Calculated change in volume per atom, density of states near the Fermi level and distance to the site's neighbours for point defects in crystals that contain platinum

Calculated data: change in volume per atom, density of states near the Fermi level and distance to the site's neighbours of 10 point defects in crystals that contain platinum. Method: PBE. Program: VASP 6.6.1.

| crystal | crystal structure | defect | change in volume (%) | DOS within 0.4 eV of the Fermi level (states/eV per atom) | mean distance to neighbours (Å) |
|---|---|---|---|---|---|
| PdPtSi2 | Pmc2_1 | 12.5% Sn, +2.4% biaxial strain in the (010) plane | 2.63 | 0.273 | 2.7768 |
| FePt | P4/mmm | 25% Au, +1.6% biaxial strain in the (001) plane | 1.53 | 0.804 | 2.7327 |
| AlCuPt2 | P4/mmm | 12.5% Ag | 1.28 | 0.224 | 2.7797 |
| Pt4Si3Ge | Pm | 8.33% As | 1.12 | 0.288 | 2.7452 |
| InCuPt2 | P4/mmm | 25% Sn | 0.19 | 0.266 | 2.8240 |
| PtSi | Pnma | Zn-doped, cell of 32 atoms | 0.14 | 0.275 | 2.6846 |
| Fe2NiPt | Cmmm | 25% Co | -0.04 | 0.842 | 2.6157 |
| Mn3Ni8Pt | P4/mmm | 12.5% Co | -0.11 | 1.085 | 2.5300 |
| Fe3Pt | Cu3Au type | 8.33% Co | -0.13 | 1.044 | 2.6189 |
| ZnPt | P4/mmm | 12.5% Pd | -0.24 | 0.220 | 2.7522 |

The density of states near the Fermi level mostly runs against the distance to the site's neighbours. A larger distance to the site's neighbours tends to mean a lower density of states near the Fermi level. An example that breaks the trend is InCuPt2 with 25% Sn, whose distance to the site's neighbours of 2.8240 Å is larger than the 2.7522 Å of ZnPt with 12.5% Pd, but whose density of states near the Fermi level of 0.266 states/eV per atom is higher than the 0.220 states/eV per atom of ZnPt with 12.5% Pd. The density of states near the Fermi level of Mn3Ni8Pt with 12.5% Co is 1.085 states/eV per atom, the highest here. The density of states near the Fermi level of ZnPt with 12.5% Pd is 0.220 states/eV per atom, the lowest here.